# Sheets that contain phosphorus: mean nearest-neighbour distance and band gap

The table lists the mean nearest-neighbour distance and band gap of 10 sheets that contain phosphorus. All values were calculated with PBE in VASP 6.6.1.

```
crystal      mean nearest-neighbour distance (Å)  band gap (eV)
Si4Ge2As3P3                                 2.34          1.685
Si4Sn2As3P3                                 2.38          1.597
Si4Pb2As3P3                                 2.39          0.838
Sb4P3I3                                     2.75          0.675
WPBr                                        2.52          0.345
MgZrP2S6                                    2.20          0.000
Ta4PSe                                      2.67          0.000
HfPbPN                                      2.41          0.000
ZnNiPCl                                     2.28          0.000
Fe2SbPSe6                                   2.35          0.000
```

We find no clear link between mean nearest-neighbour distance and band gap in these crystals. Si4Pb2As3P3 and HfPbPN have nearly the same mean nearest-neighbour distance, 2.39 Å and 2.41 Å. Their band gaps differ clearly: 0.838 eV and 0.000 eV.